## Crystals that contain iridium: maximum zone-centre phonon frequency without LO shift and shear modulus

For 10 crystals that contain iridium, the table gives the maximum zone-centre phonon frequency without LO shift and shear modulus as calculated with PBEsol in VASP 6.6.1. The mean atomic mass is not a result of the calculations. It follows directly from the formula.

| crystal | structure | mean atomic mass (u) | max. phonon at Γ, no LO shift (cm⁻¹) | shear modulus (GPa) |
|---|---|---|---|---|
| CuIr3 | P-6m2 | 160.05 | 245 | 135.5 |
| V3Ir | Pm-3n | 86.26 | 339 | 132.0 |
| PtIrSi | half-Heusler | 138.46 | 373 | 98.5 |
| Co2AgIr | Pmmm | 104.49 | 230 | 95.4 |
| IrSi | P2_13 | 110.15 | 356 | 93.8 |
| TaIrGe | half-Heusler | 148.60 | 210 | 81.8 |
| TiIrSb | half-Heusler | 120.62 | 229 | 68.0 |
| CuIr | CsCl type | 127.88 | 252 | 60.5 |
| BaIr2P2 | I4/mmm | 116.74 | 429 | 56.0 |
| In2Ir | I4/mcm | 140.62 | 203 | 45.7 |

At the top of the range of shear modulus is CuIr3 with 135.5 GPa. At the bottom is In2Ir with 45.7 GPa. For these crystals, the shear modulus does not follow the maximum zone-centre phonon frequency without LO shift in any clear way.